**Work function and density of states near the Fermi level in films with (001) faces**

Listed here are 9 films with (001) faces with their work function and density of states near the Fermi level, as calculated with PBEsol in CP2K. Before these calculations I relaxed the crystal structures with a different method, PBE.

```
crystal        crystal structure                     film  work function (eV)  DOS within 0.2 eV of the Fermi level (states/eV per atom)
Al2Cu(001)                  C2/m                   13.5 Å               4.387                                                      0.316
Hf2TiN3(001)              I4/mmm                   20.2 Å               2.485                                                      0.356
Au(001)                      fcc                    6.2 Å               5.357                                                      0.361
Ta3SiGe5(001)                 C2                   13.5 Å               4.750                                                      0.543
NiSi(001)                   Pnma                    5.6 Å               4.401                                                      0.646
Ta(001)                        –  10 Å, Ta at the surface               3.892                                                      0.864
RhRu3(001)                  Cmcm                    8.6 Å               5.306                                                      1.183
Ru(001)                      fcc                   15.2 Å               5.093                                                      1.349
TiTa2(001)                     –  10 Å, Ti at the surface               3.268                                                      1.370
```

The largest work function in the table belongs to Au(001) (5.357 eV), the smallest to Hf2TiN3(001) (2.485 eV). In this table the density of states near the Fermi level and the work function show no clear relation. A near match in density of states near the Fermi level (1.349 states/eV per atom for Ru(001), 1.370 states/eV per atom for TiTa2(001)) does not bring a match in work function, which is 5.093 eV and 3.268 eV respectively.